For 7 films with (010) faces, the table gives the electron affinity and surface energy as obtained from LDA calculations carried out with Quantum ESPRESSO.

| crystal | crystal structure | film | electron affinity (eV) | surface energy (J/m²) |
|---|---|---|---|---|
| Al2Ga2InAs5(010) | Imm2 | 6.1 Å | 5.1 | 0.844 |
| Si2GeN4(010) | P2_1/m | 7.4 Å | 5.0 | 2.851 |
| Ta2O5(010) | Cmmm | 19.4 Å | 5.0 | 0.926 |
| V2Mn2O7(010) | C2/m | 8.5 Å | 4.9 | 0.935 |
| TiO2(010) | Pnma | 3.7 Å | 4.6 | 0.506 |
| Sc2GeTe3Se(010) | Imm2 | 5.7 Å | 4.5 | 0.367 |
| Pb2SeS(010) | C2/m | 4.2 Å | 3.5 | 0.350 |

- The electron affinity and the surface energy go roughly hand in hand: a larger electron affinity usually comes with a higher surface energy.
- Al2Ga2InAs5(010) and V2Mn2O7(010) show that the rule can fail. The electron affinity is larger for Al2Ga2InAs5(010) (5.1 eV) than for V2Mn2O7(010) (4.9 eV), whereas the surface energy is lower for Al2Ga2InAs5(010) (0.844 J/m²) than for V2Mn2O7(010) (0.935 J/m²).
- Of the crystals listed, Al2Ga2InAs5(010) has the largest electron affinity, 5.1 eV, and Pb2SeS(010) the smallest, 3.5 eV.